**The elastic constant C11, shear modulus, bulk modulus and elastic constant C13 of crystals that contain platinum**

The table below lists the elastic constant C11, shear modulus, bulk modulus and elastic constant C13 of 11 crystals that contain platinum, all calculated with rVV10 in the unnamed code.

| crystal | structure | C11 (GPa) | shear modulus (GPa) | bulk modulus (GPa) | C13 (GPa) |
|---|---|---|---|---|---|
| PtSnSe2S2 | P3m1 | 132 | 22 | 44 | 27 |
| ZrPt3S8 | P-3m1 | 135 | 24 | 45 | 25 |
| PtTeSe | P-3m1 | 143 | 28 | 55 | 36 |
| PtSnS4 | P-3m1 | 151 | 26 | 45 | 23 |
| Pt2TeSe2S | P3m1 | 152 | 29 | 54 | 36 |
| PtSe2 | CdI2 type | 160 | 31 | 54 | 35 |
| Pt3SnS8 | P-3m1 | 171 | 31 | 48 | 27 |
| PtTeO | P3m1 | 179 | 16 | 98 | 70 |
| PtS2 | CdI2 type | 194 | 36 | 54 | 30 |
| PtSeO | P3m1 | 212 | 43 | 86 | 52 |
| Pt4SeS3O4 | P3m1 | 236 | 46 | 81 | 43 |

The elastic constant C11 spans the range from 132 GPa for PtSnSe2S2 to 236 GPa for Pt4SeS3O4. Where the elastic constant C11 is higher, the shear modulus is usually higher as well.

The trend is not without exceptions. The elastic constant C11 of PtTeO is higher than that of PtTeSe, 179 GPa compared with 143 GPa, but the shear modulus of PtTeO is lower: 16 GPa against 28 GPa. Averaged over the 3 crystals that contain oxygen, the elastic constant C11 is 209 GPa. For the others, it is 155 GPa.